**Formation energy, mean nearest-neighbour distance and density across crystals of three elements**

The numbers below are calculated, not measured. They give formation energy, mean nearest-neighbour distance and density for 13 crystals of three elements, from optB88-vdW runs in SIESTA.

```
crystal	formation energy (eV/atom)	mean nearest-neighbour distance (Å)	density (g/cm³)
In2Ag3Au3 (Pmm2)	0.02	2.92	12.355
Ni2SnBi (P-6m2)	0.06	2.59	9.888
Ta3Si4Ge2 (C222)	-0.24	2.60	9.499
PtReSe4 (P2/m)	-0.10	2.55	8.810
CoNiSi2 (Pmn2_1)	-0.46	2.29	5.908
CaZnSn2 (P4/mmm)	-0.37	3.25	5.795
ZrMoSi4 (Cmme)	-0.27	2.65	5.334
Sn4Se3S5 (Pm)	-0.49	2.68	4.812
CoNiSi4 (P4/mmm)	-0.34	2.34	4.771
LaVO4 (I4_1/amd)	-3.35	1.85	4.543
ZrWO5 (I4mm)	-2.76	1.88	4.244
FeClO (Pmmn)	-1.21	2.08	3.651
KCaCl3 (cubic perovskite)	-2.58	2.89	2.021
```

If you sort by formation energy, the density mostly rises along with it. A higher formation energy tends to mean a higher density. CoNiSi2 and ZrMoSi4 are a counterexample. With -0.27 eV/atom against -0.46 eV/atom, ZrMoSi4 has the higher formation energy. But its density is lower: 5.334 g/cm³, against 5.908 g/cm³ for CoNiSi2.

FeClO does not follow the tendency either, compared with LaVO4. Its formation energy is higher, at -1.21 eV/atom against -3.35 eV/atom. Its density is lower, though, at 3.651 g/cm³ against 4.543 g/cm³. Group the crystals by whether they contain oxygen. The 3 that do have a mean formation energy of -2.44 eV/atom. The others come to -0.48 eV/atom.